The elastic constant C12, mean nearest-neighbour distance and Young's modulus of 13 crystals of space group P3m1 were calculated with PBE, using Quantum ESPRESSO 7.5, and are collected in the table.

| crystal | C12 (GPa) | mean nearest-neighbour distance (Å) | Young's modulus (GPa) |
|---|---|---|---|
| ScInN2 | 110 | 2.1276 | 128.67 |
| HfSiC2 | 89 | 1.9922 | 133.08 |
| Al2GaSb3 | 29 | 2.6906 | 73.10 |
| HgSiPN | 51 | 2.0027 | 108.99 |
| Cd2TeSe | 32 | 2.7344 | 36.08 |
| B2PN | 95 | 1.6992 | 430.76 |
| Be3HgS4 | 45 | 2.1496 | 110.01 |
| MgGeN2 | 88 | 1.8928 | 178.25 |
| ZrSiC2 | 90 | 1.9989 | 93.39 |
| GaInN2 | 95 | 2.0159 | 179.05 |
| Ga3As2P | 38 | 2.4341 | 107.64 |
| MgZn2CdS4 | 47 | 2.3972 | 62.18 |
| AlGa2P3 | 46 | 2.3829 | 122.94 |

The Young's modulus ranges from 36.08 GPa for Cd2TeSe to 430.76 GPa for B2PN. On the whole, the mean nearest-neighbour distance is smaller where the Young's modulus is higher. The tendency does not hold for AlGa2P3 and ZrSiC2. Although AlGa2P3 has the higher Young's modulus of the two (122.94 GPa, 93.39 GPa), its mean nearest-neighbour distance of 2.3829 Å is larger than the 1.9989 Å of ZrSiC2. For the 5 crystals that contain nitrogen, the mean Young's modulus is 205.14 GPa. The remaining crystals give 92.30 GPa. Compare HgSiPN and Ga3As2P: the Young's modulus is 108.99 GPa and 107.64 GPa, practically the same, but the mean nearest-neighbour distance is 2.0027 Å and 2.4341 Å.